## Crystals that contain vanadium: net spin moments per atom

For 19 crystals that contain vanadium, the net spin moments per atom were calculated with PBEsol using GPAW. The results are collected in the following table. Prior to these calculations, the structures had been relaxed with PBE. The mean atomic mass in the table is not a calculated result but follows directly from the chemical formula.

| crystal | mean atomic mass (u) | net moment per atom (μB) |
|---|---|---|
| LiV2O4 (P2_1/m) | 24.7 | 0.42 |
| TiVW2O10 (Pmm2) | 44.7 | 0.04 |
| Nb2VCN2 (P-3m1) | 46.1 | 0.00 |
| Ti2VMoO8 (Cmm2) | 30.9 | 0.24 |
| Ti2NbVO8 (Pmmm) | 30.6 | 0.14 |
| V4AlSe8 (F-43m) | 66.3 | 0.38 |
| HfV2MoS8 (Cmmm) | 52.7 | 0.10 |
| VWSb2 (P-3m1) | 119.6 | 0.25 |
| TaNb2VO8 (P-1) | 45.5 | 0.27 |
| Ti2NbVSe8 (Pmmm) | 72.6 | 0.10 |
| VAl3O6 (R3) | 22.8 | 0.20 |
| VCuS2 (P-3m1) | 44.7 | 0.48 |
| TaNb2VS8 (Cmmm) | 56.2 | 0.10 |
| HfV3O8 (P-4m2) | 38.3 | 0.25 |
| VMoN2 (P4/mmm) | 43.7 | 0.09 |
| HfV2MoO8 (Cmmm) | 42.0 | 0.33 |
| VIr3O8 (Cmmm) | 63.0 | 0.05 |
| LiV2O4 (spinel) | 24.7 | 0.39 |
| Lu2VCrO6 (P4/mmm) | 54.9 | 0.42 |

Knowledge of the net spin moment per atom of a crystal in this table gives little indication of its mean atomic mass. Averaged over the 5 crystals that contain niobium, the net spin moment per atom is 0.12 μB. The average for the other crystals is 0.26 μB.